**Worked example: product of resistivity and mean free path, mean nearest-neighbour distance and Drude plasma energy of crystals that contain niobium**

Using VASP 6.6.1 at the PBE level, we computed the product of resistivity and mean free path, mean nearest-neighbour distance and Drude plasma energy of 6 crystals that contain niobium. The table collects these results. The column with the mean atomic mass comes straight from the formula, not from the calculations.

| crystal | structure | mean atomic mass (u) | resistivity × mean free path (×10⁻¹⁶ Ω m²) | mean nearest-neighbour distance (Å) | Drude plasma energy (eV) |
|---|---|---|---|---|---|
| TiNbC2 | P4/mmm | 41.20 | 9.6 | 2.20 | 5.9 |
| NbCr2MoN2 | P4mm | 53.48 | 12.4 | 2.05 | 4.6 |
| NbCu | NiAs type | 78.23 | 23.6 | 2.48 | 2.8 |
| Nb3Fe | Fm-3m | 83.64 | 10.2 | 2.75 | 4.9 |
| NbW | Imma | 138.37 | 7.7 | 2.78 | 7.1 |
| NbAu | CsCl type | 144.94 | 9.0 | 2.87 | 4.7 |

Crystals with a higher mean atomic mass mostly have a larger mean nearest-neighbour distance as well, although this is a tendency rather than a strict rule. The tendency does not hold for NbCr2MoN2 and TiNbC2. The mean atomic mass of NbCr2MoN2 is higher, 53.48 u against 41.20 u, but its mean nearest-neighbour distance, 2.05 Å, is smaller than that of TiNbC2, 2.20 Å. No crystal in the table exceeds NbAu in mean nearest-neighbour distance (2.87 Å), and none falls below NbCr2MoN2 (2.05 Å).